This table holds the calculated distance to the site's neighbours and maximum gap near the Fermi level of 10 point defects in crystals that contain caesium. The calculations were done in VASP 6.6.1 at the PBEsol level.

\begin{tabular}{lrrrr}
\hline
crystal & crystal structure & defect & mean distance to neighbours (Å) & max. gap near the Fermi level (eV) \\
\hline
CsHF2 & I4/mcm & Cl-doped, cell of 32 atoms & 1.6648 & 5.688 \\
CsCl & CsCl type & I-doped, cell of 32 atoms & 3.6763 & 4.794 \\
Cs4ZnCl6 & Im-3m & Br-doped, cell of 33 atoms & 3.4728 & 3.448 \\
CsRbH2 & P4/mmm & Ba-doped, cell of 32 atoms & 2.8550 & 2.135 \\
Cs2PtH6 & Fm-3m & Fe-doped, cell of 36 atoms & 1.5915 & 1.875 \\
CsCdBr3 & P6\_3/mmc & In-doped, cell of 30 atoms & 2.8749 & 1.732 \\
Cs2Hg3S4 & Ibam & 12.5\% Ba & 3.2513 & 1.494 \\
Cs2S3 & Cmc2\_1 & Se-doped, cell of 30 atoms & 2.2365 & 1.281 \\
CsRbInAgBr6 & F-43m & Mg-doped, cell of 40 atoms & 2.6552 & 0.401 \\
CsY2AsC & P4mm & Si-doped, cell of 30 atoms & 2.8174 & 0.348 \\
\hline
\end{tabular}

The maximum gap near the Fermi level does not follow the distance to the site's neighbours in any clear way in this set. The distance to the site's neighbours is largest for I-doped CsCl (3.6763 Å) and smallest for Fe-doped Cs2PtH6 (1.5915 Å).